Maximum shift of a host atom and maximum gap near the Fermi level of selected point defects in crystals that contain phosphorus

All values below are calculated results, not measurements: maximum shift of a host atom and maximum gap near the Fermi level of 8 point defects in crystals that contain phosphorus, obtained with PBE using VASP.

| crystal | crystal structure | defect | max. shift of a host atom (Å) | max. gap near the Fermi level (eV) |
|---|---|---|---|---|
| Al3Ga2InP6 | P31m | In-on-Al antisite, cell of 36 atoms | 0.15 | 1.534 |
| Al2GaAs2P | P3m1 | P-on-As antisite (next to 4 Al), cell of 24 atoms | 0.07 | 1.267 |
| Al5Ga2As5P2 | R3m | As-on-P antisite (site 1 of 2), cell of 42 atoms | 0.07 | 1.133 |
| AlGaInP3 | Imm2 | Al interstitial, cell of 31 atoms | 0.16 | 1.132 |
| Al6P5N | P31m | Al vacancy (site 1 of 3), cell of 35 atoms | 1.64 | 1.124 |
| Al2AsP | R3m | P interstitial, +1.2% biaxial strain in the (0001) plane, cell of 29 atoms | 1.08 | 0.662 |
| Al2Ga4Sb3P3 | P-4m2 | Ga vacancy (site 1 of 2), cell of 23 atoms | 0.89 | 0.359 |
| AlInSbP | Pmm2 | P-on-Al antisite, cell of 32 atoms | 0.23 | 0.258 |

Maximum gap near the Fermi level and maximum shift of a host atom run against each other here: a larger maximum gap near the Fermi level mostly comes with a smaller maximum shift of a host atom. Compare the Al vacancy in Al6P5N with the P-on-Al antisite in AlInSbP: maximum gap near the Fermi level 1.124 eV against 0.258 eV, so the Al vacancy in Al6P5N has the larger maximum gap near the Fermi level. Its maximum shift of a host atom, 1.64 Å, is still larger than the 0.23 Å of the P-on-Al antisite in AlInSbP. With maximum gap near the Fermi level at 1.132 eV and 1.124 eV, the Al interstitial in AlGaInP3 and the Al vacancy in Al6P5N are almost equal there, yet their maximum shift of a host atom differs: 0.16 Å against 1.64 Å.